Using rev-vdW-DF2 as implemented in VASP, we computed the change in volume per atom and distance to the site's neighbours of 11 point defects in crystals that contain antimony. The table below summarizes these values.

```
crystal,crystal structure,defect,change in volume (%),mean distance to neighbours (Å)
Sb2S3,Pnma,"Bi-doped, cell of 40 atoms",1.87,3.091
GaGe2SbTe5,P3m1,5% Br,0.80,3.074
GeSb4Te7,P-3m1,"Bi-doped, cell of 48 atoms",0.34,3.153
SbSI,Pnma,"Te-doped, cell of 24 atoms",-0.83,3.022
SnSb2Te4,R-3m,"Bi-doped, cell of 28 atoms",-0.85,3.148
Ge2BiSbTe5,R3m,12.5% Cu,-1.00,2.551
InSbTe2Se,R3m,25% Mg,-1.71,2.895
GeSb2Te3Se,R3m,"P-doped, cell of 28 atoms",-2.48,2.664
GeSb2Te4,R3m,"Rh-doped, cell of 28 atoms",-2.88,2.745
YGe2SbTe5,P3m1,20% As,-4.62,2.768
SbI3,R-3,25% Zn,-5.30,2.865
```

There is a broad tendency for the change in volume per atom to be larger in crystals whose distance to the site's neighbours is larger. Compare SbI3 with 25% Zn with Ge2BiSbTe5 with 12.5% Cu. The distance to the site's neighbours is larger for SbI3 with 25% Zn (2.865 Å against 2.551 Å), but the change in volume per atom of SbI3 with 25% Zn is smaller (−5.30 % against −1.00 %). Of all the entries, Bi-doped GeSb4Te7 reaches the largest distance to the site's neighbours, 3.153 Å, whereas Ge2BiSbTe5 with 12.5% Cu shows the smallest, 2.551 Å. For the 6 crystals that contain germanium, the mean distance to the site's neighbours comes to 2.826 Å, against 3.004 Å for all others.